The table collects PBEsol results from VASP for the substitution energy and density of states near the Fermi level of 16 point defects in crystals that contain tin.

| crystal | crystal structure | defect | substitution energy (eV) | DOS within 0.4 eV of the Fermi level (states/eV per atom) |
|---|---|---|---|---|
| Ni4CuAuSn2 | R-3m | Li-doped, cell of 32 atoms | -0.6 | 0.51 |
| AuPdSn8 | C222 | In-doped, cell of 30 atoms | 0.0 | 0.40 |
| Cs4Au7Sn2 | R-3m | Li-doped, cell of 26 atoms | 0.0 | 0.26 |
| Si5Ge5SnC | Pm | Sb-doped, cell of 24 atoms | -0.2 | 0.14 |
| Si5Sn3 | P1 | Al-doped, cell of 32 atoms | -0.4 | 0.15 |
| Y2Al3SiSn | Cm | Sb-doped, cell of 28 atoms | -0.2 | 0.28 |
| Si3Ge2SnC2 | Pmm2 | Sb-doped, +3% biaxial strain in the (001) plane, cell of 32 atoms | 0.1 | 0.23 |
| Ca2SnPCl3 | P4/mmm | Si-doped, cell of 28 atoms | 1.6 | 0.10 |
| Mn3SnC | Pm-3m | Cl-doped, cell of 35 atoms | 3.3 | 0.84 |
| BaZnSnSb2 | Cmc2_1 | Se-doped, cell of 30 atoms | -0.6 | 0.23 |
| In2Au2SnSb | Pmm2 | Ag-doped, cell of 24 atoms | 0.2 | 0.39 |
| Ti5Sn3 | P6_3/mcm | Bi-doped, cell of 32 atoms | 0.6 | 0.95 |
| SiGeSn | P-3m1 | B-doped, cell of 24 atoms | 1.2 | 0.12 |
| SiSn | P3m1 | Bi-doped, cell of 24 atoms | 0.6 | 0.23 |
| SiGe2Sn | R3m | Ga-doped, cell of 32 atoms | -0.3 | 0.12 |
| Si3Sn2C | P3m1 | Co-doped, cell of 24 atoms | 0.7 | 0.29 |

Knowing the density of states near the Fermi level of a crystal here says little about its substitution energy. The density of states near the Fermi level ranges from 0.10 states/eV per atom for Si-doped Ca2SnPCl3 to 0.95 states/eV per atom for Bi-doped Ti5Sn3.

We consider neutral defects only, and the energies assume atoms exchanged with the pure elements.